### Calculated band gaps for crystals of three elements

We calculated the band gaps of 10 crystals of three elements with HSEsol, using VASP. The results are listed below. These calculations start from structures relaxed with PBEsol. The column for mean atomic mass comes from the formula, not from the calculations.

```
crystal	structure	band gap (eV)	mean atomic mass (u)
AuBiS2	P3m1	0.000	118
TiPtGe	half-Heusler	1.659	105
Cd2AsBr	P3m1	0.000	95
Zn2TeS	P-4m2	1.802	73
PbZrO3	P4mm	3.083	69
TaAgO3	cubic perovskite	3.335	67
LiGaSe2	R3m	0.817	59
Be2TeSe	P-4m2	2.508	56
Ti2N2O	Cmc2_1	3.169	28
ScAlN2	P-4m2	3.338	25
```

The 3 crystals that contain oxygen have a mean band gap of 3.196 eV, the others a mean of 1.446 eV. Compared pair by pair, the crystal whose mean atomic mass is higher usually has the smaller band gap. Zn2TeS and LiGaSe2 run counter to this tendency. The mean atomic mass of Zn2TeS (73 u) exceeds that of LiGaSe2 (59 u), whereas the band gap of Zn2TeS (1.802 eV) is larger than that of LiGaSe2 (0.817 eV).